**Table of substitution energy and density of states near the Fermi level, indium-doped crystals that contain tin**

This table holds substitution energy and density of states near the Fermi level for 16 indium-doped crystals that contain tin, all calculated in VASP 6.6.1 at the PBEsol level.

```
crystal,crystal structure,defect,substitution energy (eV),DOS within 0.4 eV of the Fermi level (states/eV per atom)
Ti2SnC,P6_3/mmc,"In-doped, +1.6% biaxial strain in the (0001) plane, cell of 32 atoms",0.20,0.47
NaSn5,P-42_1m,"In-doped, cell of 24 atoms",0.80,0.26
CuAg5Sn2,Pm,"In-doped, cell of 32 atoms",-0.16,0.26
AuPdSn8,C222,"In-doped, cell of 30 atoms",0.02,0.40
GeSn2C,R3m,"In-doped, cell of 28 atoms",-0.42,0.18
Sn,I4/mmm,"In-doped, cell of 32 atoms",0.07,0.55
TaSn3Se8,–,"In-doped, sheet, cell of 24 atoms",-0.14,0.20
MgAu2Sn2Pb,R3m,"In-doped, cell of 24 atoms",-0.30,0.38
CdSnAs2,R-3m,"In-doped, cell of 28 atoms",0.12,0.51
Ge3Sn2,Cm,"In-doped, cell of 30 atoms",0.45,0.14
Si3Ge2Sn,P3m1,"In-doped, cell of 24 atoms",0.20,0.12
Si5Sn,P-3m1,"In-doped, cell of 36 atoms",0.74,0.14
Li2ZnPd4Sn,R-3m,"In-doped, cell of 32 atoms",-0.21,0.38
Au5Sn,R32,"In-doped, cell of 24 atoms",-0.10,0.29
SnSb,rock salt,"In-doped, cell of 32 atoms",0.20,0.48
NbSnS2,P6_3/mmc,"In-doped, cell of 32 atoms",0.05,0.36
```

Of all entries, In-doped Sn shows the highest density of states near the Fermi level (0.55 states/eV per atom) and In-doped Si3Ge2Sn the lowest (0.12 states/eV per atom). Sorting by substitution energy gives no recognisable pattern in density of states near the Fermi level. For the 3 crystals that contain germanium, the mean density of states near the Fermi level comes to 0.15 states/eV per atom. The other crystals give 0.36 states/eV per atom.